Calculated values of Young's modulus, mean nearest-neighbour distance, bulk modulus and minimum optical phonon frequency for a set of crystals that contain aluminium

Each row below is one of 9 crystals that contain aluminium, with its Young's modulus, mean nearest-neighbour distance, bulk modulus and minimum optical phonon frequency as calculated by SevenNet 0.13.0 using SevenNet-l3i5.

| crystal | structure | Young's modulus (GPa) | mean nearest-neighbour distance (Å) | bulk modulus (GPa) | min. optical phonon at Γ (cm⁻¹) |
|---|---|---|---|---|---|
| GaAlAs2 | P-4m2 | 76.5 | 2.4885 | 62.65 | 94.15 |
| Al7As4P3 | C2 | 91.7 | 2.4066 | 77.34 | 91.92 |
| La3AlO6 | R32 | 113.2 | 2.1476 | 112.12 | 82.85 |
| Al3Co | P4_2/mnm | 105.0 | 2.3548 | 115.20 | 33.30 |
| ScAlIn2O6 | R-3 | 205.7 | 1.9979 | 146.80 | 107.52 |
| Al2Ni9Ge | P4/mmm | 198.1 | 2.5134 | 194.84 | 97.25 |
| Ti3AlO6 | R3 | 169.2 | 1.9526 | 201.26 | 173.66 |
| TiAlN2 | P-4m2 | 184.4 | 1.9362 | 203.37 | 248.96 |
| Al2O3 | R-3c | 352.1 | 1.8735 | 228.52 | 285.86 |

- Crystals with a higher minimum optical phonon frequency tend to have a higher bulk modulus as well, though not in every case.
- One exception is GaAlAs2. Its minimum optical phonon frequency is higher than that of Al3Co (94.15 cm⁻¹ against 33.30 cm⁻¹), yet its bulk modulus is lower (62.65 GPa against 115.20 GPa).
- Of all entries, Al3Co has the lowest minimum optical phonon frequency and Al2O3 the highest, at 33.30 cm⁻¹ and 285.86 cm⁻¹ respectively.